**Crystals of space group Amm2: minimum optical phonon frequency and bulk modulus**

We calculated the minimum optical phonon frequency and bulk modulus of 10 crystals of space group Amm2 with PET-OMat-S, using UPET. The results are collected in the table.

```
crystal     min. optical phonon at Γ (cm⁻¹)  bulk modulus (GPa)
SrZrGa2Pb2                               37               39.75
AlGa7Pt4                                 50               96.73
Hf3TiN2                                  56              189.91
Al4As3P                                  71               70.60
TaWMoP3                                  82              208.98
MnFeNi3Pd3                              100              157.72
Fe2CoNiPd2                              117              155.05
Mn2Fe5Ni                                128              162.66
CoRu7                                   130              279.89
MnWB2                                   202              276.31
```

In most cases, the crystals with the higher minimum optical phonon frequency also showed the higher bulk modulus. An exception to this was found in Fe2CoNiPd2 compared with Hf3TiN2: 117 cm⁻¹ against 56 cm⁻¹ for the minimum optical phonon frequency, which is higher for Fe2CoNiPd2, but 155.05 GPa against 189.91 GPa for the bulk modulus, which is lower for Fe2CoNiPd2.

The trend also failed for Mn2Fe5Ni and TaWMoP3. Although Mn2Fe5Ni had a higher minimum optical phonon frequency than TaWMoP3 (128 cm⁻¹ vs. 82 cm⁻¹), the bulk modulus of Mn2Fe5Ni (162.66 GPa) was lower than that of TaWMoP3 (208.98 GPa). Mn2Fe5Ni and CoRu7 were close in minimum optical phonon frequency, at 128 cm⁻¹ and 130 cm⁻¹, yet far apart in bulk modulus, at 162.66 GPa and 279.89 GPa. For the 3 crystals that contain manganese, the mean minimum optical phonon frequency came to 143 cm⁻¹, compared with 78 cm⁻¹ for the others.